This table gives calculated values of the band gaps for 8 crystals that contain aluminium. The calculations used PBEsol+D3 and were carried out in GPAW. Prior to these calculations, the structures were relaxed with HSE06. The column for mean atomic mass is derived from the composition of each crystal rather than from the calculations.

<table>
<tr><th>crystal</th><th>structure</th><th>mean atomic mass (u)</th><th>band gap (eV)</th></tr>
<tr><td>Al3GaP4</td><td>Amm2</td><td>34</td><td>1.5</td></tr>
<tr><td>Al3InP4</td><td>Amm2</td><td>40</td><td>1.3</td></tr>
<tr><td>AlGa3Ag4S8</td><td>C2</td><td>58</td><td>1.2</td></tr>
<tr><td>Al3Ga3Sb2As3P</td><td>Cm</td><td>66</td><td>0.9</td></tr>
<tr><td>Al4InSb4P</td><td>I-4</td><td>74</td><td>1.2</td></tr>
<tr><td>Al5Sb3Te3</td><td>Pmm2</td><td>80</td><td>0.8</td></tr>
<tr><td>AlCuTe2</td><td>I-42d</td><td>86</td><td>1.0</td></tr>
<tr><td>AlGa3Ag4Te8</td><td>C2</td><td>106</td><td>0.4</td></tr>
</table>

Of all the entries, Al3GaP4 shows the largest band gap (1.5 eV), while AlGa3Ag4Te8 shows the smallest band gap (0.4 eV). A higher mean atomic mass is, for the most part, accompanied by a smaller band gap. One deviation concerns Al4InSb4P and Al3Ga3Sb2As3P. The mean atomic mass is higher for Al4InSb4P, at 74 u against 66 u, but the band gap of Al4InSb4P, 1.2 eV, is larger than that of Al3Ga3Sb2As3P, 0.9 eV. A comparison of averages gives a mean band gap of 0.7 eV for the 3 crystals that contain tellurium, against 1.2 eV for all other entries.

Band gaps calculated with PBEsol+D3 are generally smaller than measured values. Whether each of these crystals can be made is not settled by calculations of this type, and some have so far been described only on paper.